### Results for crystals of space group F-43m that contain molybdenum: Young's modulus and Fermi velocity

The table below lists the Young's modulus and Fermi velocity of 10 crystals of space group F-43m that contain molybdenum, which I calculated with PBEsol in the unnamed code.

| crystal | Young's modulus (GPa) | mean Fermi velocity (×10⁵ m/s) |
|---|---|---|
| NbNiWMo | 141.2 | 2.6 |
| TaRhWMo | 225.6 | 3.2 |
| TiAlWMo | 125.7 | 2.5 |
| TaAlWMo | 113.0 | 3.6 |
| CoCuAgMo | 103.5 | 1.9 |
| TiNbAlMo | 137.6 | 2.2 |
| NbWMo2 | 308.0 | 7.3 |
| ZrTiIrMo | 227.4 | 3.6 |
| TaRuWMo | 320.3 | 4.0 |
| TiIrWMo | 319.2 | 3.7 |

The Fermi velocity ranges from 1.9 ×10⁵ m/s for CoCuAgMo to 7.3 ×10⁵ m/s for NbWMo2. As a rule, though with some exceptions, I find a higher Fermi velocity for crystals whose Young's modulus is higher. This does not hold for NbNiWMo and TaAlWMo. Although the Young's modulus of NbNiWMo is higher (141.2 GPa compared with 113.0 GPa), its Fermi velocity of 2.6 ×10⁵ m/s is lower than the 3.6 ×10⁵ m/s of TaAlWMo.